The table lists 9 crystals of space group P-42_1m that contain oxygen together with their band gap, formation energy and volume per atom. All values were calculated with r2SCAN in the unnamed code.

```
crystal     band gap (eV)  formation energy (eV/atom)  volume per atom (Å³)
WMoO4                 0.0                      -2.090                  11.1
VSnO4                 0.8                      -2.216                  10.9
TaWO4                 0.0                      -2.432                  11.5
IrWO4                 0.0                      -1.494                  11.1
HfWO4                 0.0                      -2.746                  11.9
WO3                   1.6                      -2.309                  13.9
SrCaZrTiO6            2.5                      -3.485                  12.5
RuWO4                 0.3                      -1.770                  10.8
Ti2Sn3O10             2.3                      -2.431                  11.4
```

Look at the column for the volume per atom. Its largest entry, 13.9 Å³, is that of WO3. Its smallest entry, 10.8 Å³, is that of RuWO4. Compare any two crystals in the table. In most cases, the one with the larger volume per atom has the lower formation energy. An exception to the trend: WO3 has a larger volume per atom than TaWO4 (13.9 Å³ against 11.5 Å³), but a higher formation energy (-2.309 eV/atom against -2.432 eV/atom).